# Crystals of space group Fmm2 that contain bromine compared by lattice parameter b and lattice parameter a

For 6 crystals of space group Fmm2 that contain bromine, lattice parameter b and lattice parameter a were calculated with r2SCAN in VASP 6.6.1 and are tabulated below.

| crystal | b (Å) | a (Å) |
|---|---|---|
| Ag3SBr | 9.76 | 9.268 |
| K2WBr3Cl3 | 10.39 | 9.714 |
| Cs2AgAuBr3Cl3 | 10.73 | 10.476 |
| Cs2AgAuBr5Cl | 11.64 | 10.824 |
| Cs2Tl2Br3Cl3 | 11.67 | 11.182 |
| Cs2Pb2Br5Cl | 12.00 | 11.306 |

Extremes of lattice parameter a: Cs2Pb2Br5Cl at 11.306 Å and Ag3SBr at 9.268 Å. Sorted by lattice parameter a, the crystals fall in exactly the same order as sorted by lattice parameter b.